Results for crystals that contain cadmium: isotopically pure lattice thermal conductivity at 300 K and mean nearest-neighbour distance

This table holds calculated isotopically pure lattice thermal conductivity at 300 K and mean nearest-neighbour distance for 19 crystals that contain cadmium. The calculations used PET-OMAD-S and were run in UPET. I did not calculate the mean atomic mass. It comes directly from the chemical formula.

| crystal | structure | lattice thermal conductivity at 300 K, single isotopes (W/(m K)) | mean atomic mass (u) | mean nearest-neighbour distance (Å) |
|---|---|---|---|---|
| CdAs2O6 | P-31m | 9.8 | 40 | 1.9157 |
| MgCdO2 | I-42d | 14.2 | 42 | 2.0320 |
| MgCd2O3 | P3m1 | 11.5 | 50 | 2.0797 |
| Mg3Cd2O5 | Immm | 6.9 | 38 | 2.1391 |
| MgBeCdS3 | P3m1 | 6.7 | 40 | 2.2845 |
| BeCdTeSe | Pmm2 | 9.8 | 82 | 2.4218 |
| ZnCd2SeS2 | Imm2 | 10.1 | 72 | 2.4530 |
| MgCdS2 | P-4m2 | 9.9 | 50 | 2.4657 |
| MgCd2S3 | Imm2 | 9.1 | 58 | 2.4697 |
| Cd2HgS3 | Imm2 | 2.4 | 87 | 2.5262 |
| Cd4TeS3 | P-43m | 5.9 | 84 | 2.5726 |
| Cd5Se4S | R3m | 6.3 | 91 | 2.5987 |
| MgCd2Se3 | P3m1 | 4.7 | 81 | 2.6029 |
| ZnCdTe2 | P3m1 | 3.6 | 108 | 2.6818 |
| ZnCd2Te3 | Imm2 | 5.5 | 112 | 2.6938 |
| MgCd2Te3 | Imm2 | 4.8 | 105 | 2.7942 |
| CdTe | wurtzite | 5.2 | 120 | 2.8120 |
| Cd2HgTe3 | Imm2 | 1.5 | 135 | 2.8136 |
| Cd3HgTe4 | P3m1 | 1.6 | 131 | 2.8140 |

Crystals with a higher isotopically pure lattice thermal conductivity at 300 K mostly have a smaller mean nearest-neighbour distance. An exception to this is ZnCd2Te3. Its isotopically pure lattice thermal conductivity at 300 K (5.5 W/(m K)) is higher than that of Cd2HgS3 (2.4 W/(m K)), yet its mean nearest-neighbour distance (2.6938 Å) is larger than the 2.5262 Å of Cd2HgS3. I found a further exception in MgCdS2 and Mg3Cd2O5. The isotopically pure lattice thermal conductivity at 300 K of MgCdS2 is higher (9.9 W/(m K) versus 6.9 W/(m K) for Mg3Cd2O5), but its mean nearest-neighbour distance is larger than that of Mg3Cd2O5 (2.4657 Å versus 2.1391 Å). Averaged over the 3 crystals that contain mercury, the isotopically pure lattice thermal conductivity at 300 K is 1.8 W/(m K). For the rest it is 7.8 W/(m K). Although CdAs2O6 and MgCdS2 match closely in isotopically pure lattice thermal conductivity at 300 K (9.8 W/(m K) against 9.9 W/(m K)), their mean nearest-neighbour distance is clearly different (1.9157 Å against 2.4657 Å). The isotopically pure lattice thermal conductivity at 300 K is highest for MgCdO2 (14.2 W/(m K)) and lowest for Cd2HgTe3 (1.5 W/(m K)). Whether each of these crystals can actually be made is not something these calculations show, and some exist only on paper.